We look at 10 crystals of space group P4/mmm. Their Debye temperature, linear thermal expansion coefficient at 300 K and heat capacity at 300 K were calculated with PBEsol. The code was Quantum ESPRESSO. Mean atomic mass comes from the formula alone. No calculation is needed.

```
crystal  elastic Debye temperature (K)  linear thermal expansion at 300 K (×10⁻⁶/K)  mean atomic mass (u)  isobaric heat capacity at 300 K (J/(K·mol of atoms))
CsRbF2                          190.91                                         38.2                    64                                                  25.8
La2TeS                          243.44                                         12.7                   109                                                  25.0
RbKCl2                          198.69                                         38.0                    49                                                  25.8
La2SeS                          281.87                                         10.5                    97                                                  24.5
La2SbP                          267.16                                         11.4                   108                                                  24.5
RbKF2                           267.30                                         35.5                    41                                                  25.2
Na2BrCl                         254.43                                         41.1                    40                                                  25.7
RbKBr2                          153.23                                         39.3                    71                                                  26.0
AuPt                            193.67                                         10.4                   196                                                  25.6
TiNbH4                          555.90                                          4.5                    24                                                   9.4
```

The linear thermal expansion coefficient at 300 K ranges from 4.5 ×10⁻⁶/K for TiNbH4 to 41.1 ×10⁻⁶/K for Na2BrCl. Heat capacity at 300 K and linear thermal expansion coefficient at 300 K tend to go together. Where the heat capacity at 300 K is higher, the linear thermal expansion coefficient at 300 K is usually larger too.

The tendency does not hold for AuPt and La2TeS. The heat capacity at 300 K is 25.6 J/(K·mol of atoms) for AuPt and 25.0 J/(K·mol of atoms) for La2TeS. The linear thermal expansion coefficient at 300 K is 10.4 ×10⁻⁶/K for AuPt and 12.7 ×10⁻⁶/K for La2TeS, so smaller for AuPt. Now a series with one element going down a group: RbKF2 35.5 ×10⁻⁶/K, RbKCl2 38.0 ×10⁻⁶/K, RbKBr2 39.3 ×10⁻⁶/K. The linear thermal expansion coefficient at 300 K rises at each step. La2TeS and RbKF2 have nearly the same heat capacity at 300 K: 25.0 J/(K·mol of atoms) and 25.2 J/(K·mol of atoms). Their linear thermal expansion coefficient at 300 K differs clearly: 12.7 ×10⁻⁶/K against 35.5 ×10⁻⁶/K.